Worked example: minimum direct gap and electron affinity of films with (110) faces

Below are 9 films with (110) faces. For each one the minimum direct gap and electron affinity were calculated with revTPSS, using VASP. The crystal structures were relaxed beforehand with PBE.

```
crystal         crystal structure             film  minimum direct gap (eV)  electron affinity (eV)
BaSrCl2F2(110)               Imma            8.6 Å                      5.5                   1.088
BN(110)               zinc blende            7.7 Å                      3.2                   4.073
PbSe(110)               rock salt            8.8 Å                      1.3                   3.480
SiGe(110)             zinc blende  9.9 Å, H-capped                      1.1                   3.530
InN(110)              zinc blende            5.4 Å                      0.8                   4.490
MgSnP2(110)                 I-42d            6.3 Å                      0.7                   4.689
HfC(110)              zinc blende            7.1 Å                      0.5                   2.866
YSc2In2N5(110)               I4mm            7.0 Å                      0.4                   3.369
TiPtSi(110)          half-Heusler           10.4 Å                      0.2                   3.985
```

The electron affinity and the minimum direct gap show no clear relation in this table. MgSnP2(110) has the largest electron affinity in the table, 4.689 eV. The smallest electron affinity belongs to BaSrCl2F2(110), with 1.088 eV.